# Crystals of space group R-3m and their volume per atom and longitudinal speed of sound

I calculated the volume per atom and longitudinal speed of sound of 7 crystals of space group R-3m with PBE+D3(BJ), running CP2K 2026.2, and set out the values in the table below.

| crystal | volume per atom (Å³) | longitudinal speed of sound (km/s) |
|---|---|---|
| CsBiO2 | 20.52 | 3.9 |
| CdSnAs2 | 22.84 | 4.0 |
| RbKSn2O3 | 22.68 | 3.6 |
| BaHgO2 | 24.73 | 3.2 |
| RbBiO2 | 18.97 | 4.1 |
| KBiO2 | 17.70 | 4.4 |
| AgAsS2 | 18.49 | 4.7 |

Of the crystals in the table, BaHgO2 has the largest volume per atom, 24.73 Å³, and KBiO2 the smallest, 17.70 Å³. A larger volume per atom goes, in most cases, with a lower longitudinal speed of sound. A counterexample: CdSnAs2 (volume per atom 22.84 Å³, longitudinal speed of sound 4.0 km/s) and CsBiO2 (volume per atom 20.52 Å³, longitudinal speed of sound 3.9 km/s). The volume per atom of CdSnAs2 is larger, yet its longitudinal speed of sound is higher. Averaged over the 3 crystals that contain bismuth, the volume per atom is 19.06 Å³. For the remaining crystals the mean is 22.18 Å³.